Values of mean nearest-neighbour distance and surface energy for films that contain germanium

Listed here are 10 films that contain germanium together with their mean nearest-neighbour distance and surface energy. All values were obtained from MACE-MPA-0 calculations carried out in MACE 0.3.16.

```
crystal            crystal structure    film  mean nearest-neighbour distance (Å)  surface energy (J/m²)
Mg2Ge(111)              antifluorite  11.0 Å                               2.7335                    0.7
LiAg2Ge(110)                 Heusler   6.8 Å                               2.7117                    0.7
LaCoAgGe2(100)                 I-4m2   6.3 Å                               2.5775                    1.0
Al2Ga2PdGe(11-20)                R3m   8.6 Å                               2.5428                    0.7
Si2Ge3Pb(010)                   Imm2  12.2 Å                               2.4650                    0.8
Cu2GeSe3(010)                     Cc   5.9 Å                               2.3932                    0.3
Co3Ge2(11-20)                  P-6m2   7.7 Å                               2.3540                    1.4
Si5Ge4C(11-20)                   R3m   3.8 Å                               2.2103                    0.7
Ge3C(11-20)                    P-6m2   3.6 Å                               2.0660                    0.2
CaLi2GeO4(100)                 I-42m  10.3 Å                               1.9010                    1.0
```

No clear relation between the surface energy and the mean nearest-neighbour distance is apparent in this table. Of the crystals listed, Co3Ge2(11-20) has the highest surface energy, at 1.4 J/m², and Ge3C(11-20) has the lowest, at 0.2 J/m².